Table of volume per atom, effective hole mass and density for crystals that contain oxygen

Calculations with PBEsol, carried out in GPAW, gave the volume per atom, effective hole mass and density of 8 crystals that contain oxygen shown in the table. Unlike the other columns, the mean atomic mass was derived from the chemical formula rather than from the calculations.

```
crystal     structure  volume per atom (Å³)  mean atomic mass (u)  hole mass (mₑ)  density (g/cm³)
Ba3ZrSn2O9      P-3m1                  14.2                 58.98           1.080             6.90
Rh2O3            R-3c                  10.6                 50.76           2.120             7.96
GeSn3O8          Immm                  11.5                 46.40           1.370             6.73
KScSn2O6         Amm2                  13.2                 41.75           1.567             5.25
CdTiO3           Imma                  11.0                 41.65           1.675             6.29
MgZn5O6            R3                  11.8                 37.27           0.577             5.24
GeNi2O4        spinel                   9.9                 36.29           1.618             6.08
HfSi2GeO8          Pm                   9.4                 36.27           1.618             6.38
```

In most cases, a larger effective hole mass was accompanied by a smaller volume per atom. Compared with HfSi2GeO8, Rh2O3 had a larger effective hole mass (2.120 mₑ against 1.618 mₑ) but a larger volume per atom (10.6 Å³ against 9.4 Å³), contrary to the trend. Whether all of these crystals can actually be made was not addressed by the calculations, and some of them exist only on paper.